The table holds calculated density, formation energy and net spin moment per atom. It covers 8 crystals that contain molybdenum. The calculations used PBEsol in SIESTA. Unlike the other columns, the mean atomic mass follows from the formula.

| crystal | structure | density (g/cm³) | formation energy (eV/atom) | net moment per atom (μB) | mean atomic mass (u) |
|---|---|---|---|---|---|
| HfTiVMoO8 | P2 | 5.7 | -2.7398 | 0.223 | 41.77 |
| AlMo4S8 | F-43m | 4.9 | -1.0835 | 0.000 | 51.33 |
| AlWMo3S8 | R3m | 5.5 | -1.0502 | 0.000 | 58.09 |
| GaMo4Se8 | F-43m | 6.9 | -0.6240 | 0.067 | 83.48 |
| FeMo4Se8 | F-43m | 6.9 | -0.4863 | 0.272 | 82.42 |
| MoPbS4 | Cmmm | 5.0 | -0.3082 | 0.053 | 71.90 |
| AlFe2Mo | Heusler | 8.0 | -0.1931 | 0.200 | 58.66 |
| Co3Mo | P-6m2 | 9.6 | 0.1784 | 0.944 | 68.19 |

The highest density belongs to Co3Mo, at 9.6 g/cm³. The lowest density belongs to AlMo4S8, at 4.9 g/cm³. The net spin moment per atom and the density tend to rise together. A larger net spin moment per atom usually comes with a higher density.

Not every pair fits. For HfTiVMoO8 the net spin moment per atom is 0.223 μB and the density is 5.7 g/cm³. For GaMo4Se8 they are 0.067 μB and 6.9 g/cm³. The density of HfTiVMoO8 is lower, although its net spin moment per atom is larger. Of the crystals listed, 3 contain sulfur. Mean density: 5.1 g/cm³. Mean for the remainder: 7.4 g/cm³.